**Crystals of space group I-4m2: net spin moments per atom**

Calculated values of net spin moments per atom for 13 crystals of space group I-4m2 follow. Method: AM05, program: VASP. The calculations used structures previously relaxed with PBEsol. Unlike the other columns, mean atomic mass follows directly from the formula.

| crystal | mean atomic mass (u) | net moment per atom (μB) |
|---|---|---|
| CrWCN | 65 | 0.451 |
| VWCN | 65 | 0.033 |
| TaVO4 | 49 | 0.320 |
| HfVO4 | 49 | 0.165 |
| TaGaCu4O8 | 45 | 0.257 |
| CaMnFeP2 | 43 | 0.074 |
| NbGaCu4O8 | 39 | 0.248 |
| GaCu4AsO8 | 38 | 0.214 |
| VGaCu4O8 | 36 | 0.188 |
| NbVO4 | 35 | 0.302 |
| FeCoB2 | 34 | 0.377 |
| MnCoB2 | 34 | 0.356 |
| TiVO4 | 27 | 0.158 |

Of all entries, CrWCN reaches the largest net spin moment per atom (0.451 μB), while VWCN has the smallest (0.033 μB). Net spin moment per atom and mean atomic mass look unrelated across these entries. The series VGaCu4O8 0.188 μB, NbGaCu4O8 0.248 μB, TaGaCu4O8 0.257 μB shows the net spin moment per atom rising steadily down the group.

Calculations of this kind do not show whether all of these crystals can be made. Some of them exist only on paper.